Volume per atom, density and density of states near the Fermi level for a set of crystals of space group Cmcm

We calculate the volume per atom, density and density of states near the Fermi level of 12 crystals of space group Cmcm. We use r2SCAN and run the calculations in the unnamed code. The table below shows the results. Mean atomic mass is a property of the formula. It is not an output of the calculations.

```
crystal	mean atomic mass (u)	volume per atom (Å³)	density (g/cm³)	DOS within 0.2 eV of the Fermi level (states/eV per atom)
InAg2	110	18.9	9.675	0.3
KSn	79	41.0	3.196	0.5
ScZnPd	72	17.0	7.038	0.6
Cu2Se	69	17.8	6.397	0.0
BaPdS2O	65	20.3	5.293	0.4
V3Mo	62	13.8	7.486	1.3
ScGe	59	19.1	5.123	0.5
ZrV2C	51	12.8	6.639	0.7
V3GeN	48	11.7	6.782	0.7
SrCuO2	46	13.5	5.640	0.4
MgAl2Cu	35	16.2	3.630	0.3
VB	31	9.0	5.718	0.3
```

VB shows the smallest volume per atom, 9.0 Å³. KSn shows the largest, 41.0 Å³. The mean atomic mass and the volume per atom tend to rise together. A higher mean atomic mass usually goes with a larger volume per atom. ScGe has a mean atomic mass of 59 u and a volume per atom of 19.1 Å³. ScZnPd has a higher mean atomic mass, 72 u. Its volume per atom, 17.0 Å³, is nonetheless smaller. This pair goes against the trend. The mean volume per atom is 11.8 Å³ for the 4 crystals that contain vanadium and 20.5 Å³ for all others.